Listed below are the transverse speed of sound, entropy at 298 K and linear thermal expansion coefficient at 300 K of 10 crystals that contain zinc. All values were obtained from calculations with PET-OMAD-S in UPET.

| crystal | transverse speed of sound (km/s) | entropy at 298 K (J/(K·mol of atoms)) | linear thermal expansion at 300 K (×10⁻⁶/K) |
|---|---|---|---|
| BaZn (R-3m) | 1.7 | 53.1 | 22 |
| K4ZnAs2 (R-3m) | 1.6 | 46.1 | 29 |
| MgZnBeTe3 (P3m1) | 2.0 | 36.0 | 8 |
| TiZnIr2 (P4/mmm) | 2.2 | 33.1 | 10 |
| SrZn2P2 (P-3m1) | 3.1 | 31.8 | 12 |
| Zn3BeS4 (P-43m) | 3.2 | 25.7 | 6 |
| Ca2ZnN2 (I4/mmm) | 3.4 | 24.1 | 10 |
| ZnBeS2 (R3m) | 3.6 | 22.1 | 6 |
| MgZnO2 (P3m1) | 3.1 | 19.3 | 4 |
| TiZnO3 (R-3) | 3.2 | 19.1 | 10 |

The highest transverse speed of sound in the table is found for ZnBeS2 (3.6 km/s), the lowest for K4ZnAs2 (1.6 km/s). Crystals with a higher entropy at 298 K mostly have a lower transverse speed of sound. An exception is found in Zn3BeS4 and MgZnO2: Zn3BeS4 has the higher entropy at 298 K of the two (25.7 J/(K·mol of atoms) against 19.3 J/(K·mol of atoms)), yet its transverse speed of sound is higher than that of MgZnO2 (3.2 km/s against 3.1 km/s).